# Crystals that contain gallium compared by longitudinal speed of sound, Debye temperature and elastic constant C44

Using UPET 0.3.1, the longitudinal speed of sound, Debye temperature and elastic constant C44 of 10 crystals that contain gallium were calculated with PET-OMAD-S. The results are set out in the table below.

| crystal | structure | longitudinal speed of sound (km/s) | elastic Debye temperature (K) | C44 (GPa) |
|---|---|---|---|---|
| LaZnGaPt | R3m | 3.5 | 180.6 | 26 |
| GaCd2AgSe4 | I-42m | 3.7 | 196.3 | 24 |
| GaIn2S3 | P-3m1 | 3.9 | 238.6 | 24 |
| GaIn4As5 | R3m | 4.0 | 239.0 | 22 |
| GaIn2As3 | I-4m2 | 4.1 | 250.4 | 37 |
| GaInAs2 | P-4m2 | 4.2 | 261.0 | 38 |
| GaB2Sb3 | P3m1 | 4.6 | 307.6 | 33 |
| AlGa2In3P6 | P31m | 5.2 | 334.4 | 29 |
| GaAl3As4 | R3m | 5.3 | 347.9 | 32 |
| Ga2RhRu | Heusler | 5.5 | 415.8 | 97 |

Looking down the column for longitudinal speed of sound, we find the highest value for Ga2RhRu (5.5 km/s) and the lowest for LaZnGaPt (3.5 km/s). Sorted by Debye temperature, the crystals fall in exactly the same order as when sorted by longitudinal speed of sound, without exception.